Each of the 8 selenium vacancies in crystals that contain selenium in this table has its outward shift of the neighbours, maximum shift of a host atom and defect formation energy from an rVV10 calculation run in the unnamed plane-wave code.

| crystal | crystal structure | defect | mean outward shift of neighbours (Å) | max. shift of a host atom (Å) | defect formation energy (eV) |
|---|---|---|---|---|---|
| P8TeSe3 | P3m1 | Se vacancy (site 1 of 3), cell of 47 atoms | -0.018 | 1.084 | 0.22 |
| AuSe | C2/m | Se vacancy (site 1 of 2), cell of 23 atoms | -0.285 | 0.851 | 1.45 |
| Ta2Sn3Se10 | C2/m | Se vacancy (site 2 of 5), cell of 29 atoms | 0.323 | 0.439 | 1.83 |
| NbW3Se8 | Pmm2 | Se vacancy (site 1 of 4), cell of 23 atoms | -0.196 | 0.258 | 2.63 |
| PdSe2 | Pa-3 | Se vacancy, cell of 23 atoms | -0.020 | 0.218 | 1.12 |
| PtSn3Se8 | P-3m1 | Se vacancy (site 3 of 4), cell of 35 atoms | 0.003 | 0.106 | 1.90 |
| W2Mo2Se5S3 | P3m1 | Se vacancy (site 1 of 5), cell of 35 atoms | -0.021 | 0.065 | 2.63 |
| NbWTe2Se2 | P-6m2 | Se vacancy, cell of 23 atoms | -0.049 | 0.059 | 3.53 |

Across the table, maximum shifts of a host atom run from 0.059 Å for the Se vacancy in NbWTe2Se2 to 1.084 Å for the Se vacancy in P8TeSe3. As a rule, though not without exceptions, the maximum shift of a host atom is smaller where the defect formation energy is higher. One pair that goes against it is the Se vacancy in Ta2Sn3Se10 and the Se vacancy in PdSe2. Although the Se vacancy in Ta2Sn3Se10 has the higher defect formation energy, 1.83 eV compared with 1.12 eV, its maximum shift of a host atom of 0.439 Å is larger than the 0.218 Å of the Se vacancy in PdSe2.

The defects are neutral, and their energies refer to atoms exchanged with the pure elements.